## Effective hole masses across crystals that contain molybdenum

For 6 crystals that contain molybdenum, we calculated the effective hole masses with optB88-vdW in SIESTA 5.4.2, and the results are gathered in the table below. We take the crystal structures as relaxed earlier with rev-vdW-DF2. Unlike the other columns, the mean atomic mass needs no calculation of the crystal. The formula fixes it.

<table>
<tr><th>crystal</th><th>structure</th><th>hole mass (mₑ)</th><th>mean atomic mass (u)</th></tr>
<tr><td>MoTeSe</td><td>P-6m2</td><td>0.98</td><td>101</td></tr>
<tr><td>WMoS4</td><td>P-6m2</td><td>0.73</td><td>68</td></tr>
<tr><td>Mo4Te7Se</td><td>P3m1</td><td>1.55</td><td>113</td></tr>
<tr><td>Mo2SeS3</td><td>P2_1/m</td><td>0.86</td><td>61</td></tr>
<tr><td>WMo3Te2Se6</td><td>P3m1</td><td>1.22</td><td>100</td></tr>
<tr><td>W3MoSe8</td><td>Pmm2</td><td>0.91</td><td>107</td></tr>
</table>

Crystals with a larger effective hole mass mostly have a higher mean atomic mass as well, although this is a tendency rather than a strict rule. Not every pair follows this. Although WMo3Te2Se6 has a larger effective hole mass than W3MoSe8 (1.22 mₑ against 0.91 mₑ), its mean atomic mass is lower (100 u against 107 u). The largest effective hole mass in the table belongs to Mo4Te7Se (1.55 mₑ). The smallest effective hole mass belongs to WMoS4 (0.73 mₑ). Averaged over the 3 crystals that contain tellurium, the effective hole mass is 1.25 mₑ, compared with 0.83 mₑ for the remaining crystals.